### Table of maximum atomic spin moment and defect formation energy for point defects in crystals that contain fluorine

For each of 6 point defects in crystals that contain fluorine, the table gives the maximum atomic spin moment and defect formation energy as calculated with r2SCAN+rVV10 in the unnamed plane-wave code.

\begin{tabular}{lrrrr}
\hline
crystal & crystal structure & defect & max. spin moment of an atom (μB) & defect formation energy (eV) \\
\hline
KMgF3 & cubic perovskite & K vacancy, cell of 39 atoms & 0.0 & 7.525 \\
Cs2SiF6 & Fm-3m & Cs vacancy, cell of 35 atoms & 0.0 & 8.142 \\
RbMgF3 & cubic perovskite & Rb vacancy, cell of 39 atoms & 0.0 & 7.577 \\
LaOF & R-3m & Cu interstitial, cell of 25 atoms & 0.2 & 4.391 \\
KNiF3 & cubic perovskite & Ni vacancy, cell of 39 atoms & 1.7 & 4.665 \\
ZrVF6 & Fm-3m & Zr-on-V antisite, cell of 32 atoms & 2.2 & 1.122 \\
\hline
\end{tabular}

There is a general tendency for a larger maximum atomic spin moment to be accompanied by a lower defect formation energy. The Ni vacancy in KNiF3 is an exception: its maximum atomic spin moment is larger than that of the Cu interstitial in LaOF (1.7 μB against 0.2 μB), yet its defect formation energy is higher (4.665 eV against 4.391 eV).

Defect energies refer to neutral defects, with atoms exchanged with the pure elements.